## Formation energy, density and mean nearest-neighbour distance of crystals of space group R32 that contain nitrogen

Calculations with r2SCAN, carried out in VASP 6.6.1, yielded the formation energy, density and mean nearest-neighbour distance of the 13 crystals of space group R32 that contain nitrogen shown in the table. The mean atomic mass listed in the table is obtained from the formula alone.

| crystal | formation energy (eV/atom) | density (g/cm³) | mean nearest-neighbour distance (Å) | mean atomic mass (u) |
|---|---|---|---|---|
| W3PN2 | 0.003 | 14.163 | 2.19 | 102 |
| TaW2N3 | −0.564 | 15.673 | 2.20 | 98 |
| Ta2MoN3 | −1.052 | 13.060 | 2.20 | 83 |
| Ta2NbN3 | −1.363 | 12.696 | 2.22 | 83 |
| Ta2VN3 | −1.345 | 12.418 | 2.17 | 76 |
| Hf3Ti3N4 | −1.599 | 9.763 | 2.15 | 74 |
| TaMo2N3 | −0.748 | 11.078 | 2.19 | 69 |
| HfNb5N6 | −1.450 | 9.329 | 2.21 | 61 |
| ZrNb5N6 | −1.443 | 7.995 | 2.22 | 53 |
| Ti2TaN3 | −1.505 | 8.715 | 2.17 | 53 |
| TiNb5N6 | −1.441 | 7.882 | 2.19 | 50 |
| Ca3BBr3N2 | −1.932 | 2.973 | 2.22 | 44 |
| Sc5AlN6 | −1.952 | 3.606 | 2.06 | 28 |

Crystals with a higher formation energy tend to have a higher density as well. The tendency is not followed by TiNb5N6 and Hf3Ti3N4. Although the formation energy of TiNb5N6 is higher (−1.441 eV/atom against −1.599 eV/atom), its density is lower than that of Hf3Ti3N4 (7.882 g/cm³ against 9.763 g/cm³). A further exception is formed by TaMo2N3 and Ta2NbN3: TaMo2N3 has the higher formation energy of the two (−0.748 eV/atom against −1.363 eV/atom), yet its density is lower than that of Ta2NbN3 (11.078 g/cm³ against 12.696 g/cm³).